For 8 films with (0001) faces that contain silver we collect here the surface energy and work function, obtained from calculations with PBEsol in VASP 6.6.1.

```
crystal       crystal structure    film  surface energy (J/m²)  work function (eV)
Ag3Au(0001)            P6_3/mmc  11.8 Å                  0.993                4.72
ZnAg3(0001)            P6_3/mmc   6.9 Å                  0.967                4.59
LiAg3(0001)            P6_3/mmc  11.7 Å                  0.919                4.18
CdAg3(0001)            P6_3/mmc   7.2 Å                  0.888                4.56
Mg3Ag(0001)            P6_3/mmc  12.2 Å                  0.802                3.95
Ag3Sn(0001)            P6_3/mmc   4.7 Å                  0.793                4.42
Li3Ag(0001)            P6_3/mmc   4.6 Å                  0.708                3.41
Li2AgP(0001)           P6_3/mmc  15.2 Å                  0.492                2.00
```

The surface energy is highest for Ag3Au(0001) (0.993 J/m²) and lowest for Li2AgP(0001) (0.492 J/m²). There is a general tendency for the surface energy to be higher where the work function is larger. One exception is CdAg3(0001): its work function of 4.56 eV is larger than that of LiAg3(0001) (4.18 eV), but its surface energy, 0.888 J/m², is lower than the 0.919 J/m² of LiAg3(0001).